**Computed values for films that contain hafnium: electron affinity and minimum direct gap**

Here we turn to 16 films that contain hafnium, whose electron affinity and minimum direct gap were calculated with HSE06@PBE. All calculations were made in GPAW, and the table below sets out the results. A word on the structures: they were relaxed with PBEsol before the calculations reported here.

\begin{tabular}{lrrrr}
\hline
crystal & crystal structure & film & electron affinity (eV) & minimum direct gap (eV) \\
\hline
Hf5S2O8(100) & – & 12 Å, S at the surface & 4.45 & 2.730 \\
Li2HfO3(010) & C2/c & 8.9 Å & 1.92 & 4.827 \\
Cs2HfS3(010) & P2\_1/m & 7.7 Å & 1.36 & 3.683 \\
HfO2(001) & P4\_2/mnm & 8.0 Å & 1.66 & 4.830 \\
Zr3Hf3S4O8(001) & – & 8 Å, S at the surface & 4.22 & 3.407 \\
Cs2HfCl6(111) & Fm-3m & 5.9 Å & 1.90 & 5.927 \\
KLaHf2O6(100) & I-42m & 11.4 Å & 1.55 & 5.539 \\
HfSiC2(11-20) & R3m & 11.5 Å & 2.81 & 1.418 \\
ZrHfO4(001) & – & 8 Å, O at the surface & 2.41 & 5.136 \\
HfSnO4(010) & Cmmm & 13.6 Å & 5.07 & 3.721 \\
CaHfO2F2(11-20) & R3m & 3.7 Å & 1.28 & 5.806 \\
Hf3Ge2O10(001) & – & 8 Å, Ge at the surface & 3.99 & 4.331 \\
Y2HfSiO7(010) & Cm & 9.2 Å & 1.48 & 5.593 \\
Hf3Sn3Te2S10(110) & – & 8 Å, Te at the surface & 4.99 & 1.064 \\
HfWN2O2(010) & Pc & 15.1 Å & 4.33 & 2.921 \\
Hf2In2O7(010) & C2/m & 13.5 Å & 3.98 & 4.424 \\
\hline
\end{tabular}

As a broad tendency, the crystals with the larger minimum direct gap are those with the smaller electron affinity, but the tendency admits exceptions. One departure from the rule is found in ZrHfO4(001), whose minimum direct gap of 5.136 eV is larger than the 3.683 eV of Cs2HfS3(010), while its electron affinity of 2.41 eV is larger than the 1.36 eV of Cs2HfS3(010). Cs2HfS3(010) and HfSnO4(010) have nearly the same minimum direct gap, 3.683 eV and 3.721 eV, but clearly different electron affinity: 1.36 eV for Cs2HfS3(010) and 5.07 eV for HfSnO4(010).